**Table of volume per atom and density for crystals that contain silicon**

For 17 crystals that contain silicon, we calculated the volume per atom and density with revTPSS in VASP, and the results are gathered in the table below. The mean atomic mass follows from the formula and does not depend on the calculations.

```
crystal                mean atomic mass (u)  volume per atom (Å³)  density (g/cm³)
PtSi (CsCl type)                      111.6                 14.08             13.2
PtSi (Pnma)                           111.6                 14.80             12.5
TiTaSiC (R3m)                          67.2                 13.34              8.4
Ti2WSi2 (P4/mbm)                       67.1                 14.40              7.7
SiGe7 (P3m1)                           67.1                 22.74              4.9
Ni3RuSi2Ge2 (Pm)                       59.8                 12.80              7.8
Co2Ni6Si3Ge (P3m1)                     52.2                 10.64              8.2
MoSi2 (I4/mmm)                         50.7                 13.28              6.3
SrSi2 (P4_132)                         47.9                 23.14              3.4
BeSiAs2 (R3m)                          46.7                 18.97              4.1
Ti8Si5Ge3 (Cm)                         46.3                 15.00              5.1
MgNi3Si (Pm-3m)                        45.7                 14.54              5.2
Si5Ge3 (P-43m)                         44.8                 21.15              3.5
Ti2VMoSi4 (Pmmm)                       44.4                 13.79              5.3
Si2GeC (Pmn2_1)                        35.2                 14.68              4.0
Mg4SiGe (P4/mmm)                       33.0                 21.44              2.6
LiAlSi (half-Heusler)                  20.7                 17.16              2.0
```

PtSi (CsCl type) has the highest density of the table, 13.2 g/cm³. At the other end is LiAlSi, with 2.0 g/cm³. Crystals with a higher mean atomic mass mostly have a higher density as well, although this is a tendency rather than a strict rule. Compare SrSi2 with Ti2VMoSi4. Although the mean atomic mass of SrSi2 (47.9 u) is higher than that of Ti2VMoSi4 (44.4 u), the density of SrSi2 (3.4 g/cm³) is lower than that of Ti2VMoSi4 (5.3 g/cm³). Comparing SrSi2 with Ti2VMoSi4, we find the heavier atoms in SrSi2, but also the larger volume per atom: 23.14 Å³, compared with 13.79 Å³. The extra volume more than compensates, and that alone makes SrSi2 the less dense of the two.